### Computed band gaps of crystals that contain zirconium

The data cover 11 crystals that contain zirconium. Their band gaps were computed in ABINIT at the WC level. Atomic positions and cells were relaxed beforehand with PBEsol. The column with the mean atomic mass comes from the formula alone.

```
crystal             band gap (eV)  mean atomic mass (u)
Ba2CeZrO6 (P4/mmm)          2.291                 60.20
Zr2HfO6 (C2)                4.821                 50.77
BaCaZrHfO6 (Pmmm)           3.351                 54.31
Zr2HfN3 (P-3m1)             0.000                 67.16
BaZrHfPbO6 (Pmmm)           3.392                 71.02
ZrHfC2 (P4/mmm)             0.000                 73.43
Zr3HfO8 (P2)                4.356                 48.35
Zr2HfN3 (P6_3/mmc)          0.000                 67.16
ZrSi2O6 (C222)              5.187                 27.04
ZrTiPb2O6 (R3m)             2.583                 64.95
Ba2ZrTiO6 (P4/mmm)          2.277                 50.97
```

- The band gap and the mean atomic mass tend to move in opposite directions. Where the band gap is larger, the mean atomic mass is mostly lower.
- Against the trend, the mean atomic mass of BaZrHfPbO6 is higher than that of Ba2ZrTiO6, at 71.02 u against 50.97 u. This holds although the band gap of BaZrHfPbO6 is larger, at 3.392 eV against 2.277 eV.
- The 8 crystals that contain oxygen have a mean band gap of 3.532 eV. The other crystals have a mean of 0.000 eV.

These calculations do not tell whether each crystal can be made. A few of them have only been described on paper.